Below are calculated values for 10 point defects in crystals that contain arsenic. The table gives the maximum atomic spin moment and gap between filled and empty levels, computed with r2SCAN in VASP 6.6.1. All structures come from an earlier relaxation with PBE.

| crystal | crystal structure | defect | max. spin moment of an atom (μB) | gap between filled and empty levels (eV) |
|---|---|---|---|---|
| Ge2AsP | – | 16.7% Si, sheet | 0.23 | 0.745 |
| Al2SbAs | Cm | Sb vacancy (site 1 of 2), cell of 31 atoms | 0.13 | 0.481 |
| Al3As2P | Cm | P interstitial, cell of 37 atoms | 0.16 | 0.246 |
| Al5GaAs4P2 | Cm | As interstitial, cell of 37 atoms | 0.21 | 0.235 |
| Al4As3P | Pmm2 | P vacancy, cell of 31 atoms | 0.10 | 0.060 |
| CoAs3 | Im-3 | As vacancy, cell of 31 atoms | 0.61 | 0.000 |
| Al4AsP3 | P-4m2 | P vacancy (site 2 of 2), +1.5% biaxial strain in the (001) plane, cell of 31 atoms | 0.06 | 0.000 |
| AlInSbAs | R3m | Sb vacancy, −1.2% biaxial strain in the (0001) plane, cell of 27 atoms | 0.12 | 0.000 |
| AsH4F | P6_3mc | Se-doped, cell of 36 atoms | 0.54 | 0.000 |
| InAs | zinc blende | As interstitial, cell of 33 atoms | 0.17 | 0.000 |

Across these crystals, the gap between filled and empty levels says little about the maximum atomic spin moment.